### Computed minimum optical phonon frequency, volume per atom and density across crystals of two elements

The table lists the minimum optical phonon frequency, volume per atom and density of 13 crystals of two elements. All values were calculated with HSEsol in the unnamed code.

```
crystal   structure  min. optical phonon at Γ (cm⁻¹)  volume per atom (Å³)  density (g/cm³)
Pd3Se2          R32                            121.1                18.128              8.7
Ti3Sn    Cu3Au type                            133.6                17.326              6.3
V2In         I4/mmm                            170.2                15.284              7.8
NbS       NiAs type                            157.9                14.949              6.9
TaS       NiAs type                            110.3                14.813             11.9
Al3Pt    Cu3Au type                            107.0                14.669              7.8
RuMo           Pmma                            -55.3                14.043             11.6
PtRu3    Cu3Au type                            144.5                13.379             15.5
Fe3Pt    Cu3Au type                            123.3                13.095             11.5
NiS       NiAs type                            120.0                12.591              6.0
NiMo           Pmma                             56.0                12.432             10.3
Co3Pt    Cu3Au type                            162.0                12.168             12.7
SiC            P3m1                            170.8                10.177              3.3
```

The minimum optical phonon frequency and the density show no clear relation in this table. The minimum optical phonon frequency is highest for SiC and lowest for RuMo. The two values are 170.8 cm⁻¹ and -55.3 cm⁻¹. A negative frequency in this table stands for an imaginary frequency. An imaginary frequency means that the structure is not stable in this form.